## Crystals of two elements and their volume per atom and maximum zone-centre phonon frequency without LO shift

For 10 crystals of two elements, the table gives volume per atom and maximum zone-centre phonon frequency without LO shift. The values come from PBE calculations run in Quantum ESPRESSO.

| crystal | volume per atom (Å³) | max. phonon at Γ, no LO shift (cm⁻¹) |
|---|---|---|
| CO2 (P6_322) | 9.0 | 1295.23 |
| TiO2 (Pnma) | 17.0 | 983.31 |
| Ga2O3 (R-3c) | 10.1 | 650.52 |
| MgO (wurtzite) | 12.2 | 516.27 |
| BeTe (zinc blende) | 22.7 | 456.56 |
| Li3As (Fm-3m) | 14.4 | 373.01 |
| NiSi2 (fluorite) | 13.5 | 312.65 |
| Na3P (Fm-3m) | 21.4 | 194.61 |
| ZrTi2 (P6/mmm) | 19.4 | 185.79 |
| CdHg2 (I4/mmm) | 25.6 | 65.17 |

On the whole, maximum zone-centre phonon frequency without LO shift runs against volume per atom: where the volume per atom is larger, the maximum zone-centre phonon frequency without LO shift tends to be lower. The trend does not hold for TiO2 and MgO. Although the volume per atom of TiO2 is larger (17.0 Å³ versus 12.2 Å³), its maximum zone-centre phonon frequency without LO shift is higher (983.31 cm⁻¹ versus 516.27 cm⁻¹). Likewise, BeTe has a larger volume per atom than NiSi2, 22.7 Å³ compared with 13.5 Å³, while its maximum zone-centre phonon frequency without LO shift is higher, with 456.56 cm⁻¹ for BeTe and 312.65 cm⁻¹ for NiSi2. A mean volume per atom of 12.1 Å³ holds for the 4 crystals that contain oxygen, against 19.5 Å³ for the rest.